Work function and surface energy for a set of films with (110) faces that contain silicon

For 18 films with (110) faces that contain silicon, the table gives work function and surface energy as calculated with PBEsol in GPAW 26.7.0.

```
crystal,crystal structure,film,work function (eV),surface energy (J/m²)
BeCo2Si(110),Heusler,5.6 Å,4.767,3.0
WMoSi4(110),Imma,3.9 Å,4.946,2.8
Fe3Si(110),Fm-3m,7.9 Å,4.914,2.6
ZrTaSi4(110),F222,8.5 Å,4.241,2.5
VNiSi(110),half-Heusler,5.7 Å,4.713,2.2
ZnRu2Si(110),P4/mmm,8.2 Å,4.819,2.2
VWSi2Ge2(110),P4/mmm,6.8 Å,4.338,2.2
ZrPtSi(110),half-Heusler,4.3 Å,3.541,2.1
ScVSi4(110),F222,6.2 Å,3.956,2.0
VPtSi(110),half-Heusler,6.1 Å,4.722,2.0
CoNiSi4(110),I4_1/amd,5.7 Å,4.951,1.9
NiCuSi(110),half-Heusler,5.7 Å,4.761,1.6
CoNi2Si6(110),Immm,9.3 Å,4.982,1.4
NiIrSi2(110),Pmm2,8.9 Å,5.014,1.3
TiIrSi2(110),Pmc2_1,8.9 Å,4.741,1.1
Ni2SiGe(110),Pmm2,6.8 Å,4.788,1.0
NiPtSiGe(110),P4mm,4.7 Å,4.881,0.9
Si2Sn(110),I4/mmm,9.4 Å,4.339,0.7
```

The surface energy does not follow the work function in any clear way here.